**Worked example: the Debye temperature, volume per atom and density of crystals that contain nickel**

In this example we consider 9 crystals that contain nickel. For each of them the Debye temperature, volume per atom and density were calculated at the PET-OMat-S level using UPET, and the results are collected in the following table.

```
crystal      structure  elastic Debye temperature (K)  volume per atom (Å³)  density (g/cm³)
Mn2NiAuSb2         R3m                         226.85                 19.75            8.533
Ni2CuAg3Sn2       Amm2                         223.25                 16.36            9.415
InNi         CsCl type                         274.61                 15.59            9.241
NiIr2Si6        I4/mmm                         299.96                 14.85            7.601
TiNiIr2Si4          Pm                         206.32                 14.13            8.863
CoNiSiGe            Pm                         442.09                 12.70            7.136
Co2NiIr         P2_1/m                         422.12                 11.93           12.835
Mn2FeNi5          Pmmm                         430.50                 11.38            8.372
AlNi2Cu3O6        C2/m                         473.84                 10.81            5.517
```

Broadly speaking, the volume per atom decreases as the Debye temperature increases in this set, so that a higher Debye temperature generally means a smaller volume per atom. Not every crystal fits this picture. For Mn2NiAuSb2 the Debye temperature is 226.85 K, which is higher than the 206.32 K of TiNiIr2Si4, but for TiNiIr2Si4 the volume per atom is 14.13 Å³, and that of Mn2NiAuSb2, 19.75 Å³, is larger. Among these crystals, the Debye temperature is highest for AlNi2Cu3O6 and lowest for TiNiIr2Si4, with values of 473.84 K and 206.32 K respectively.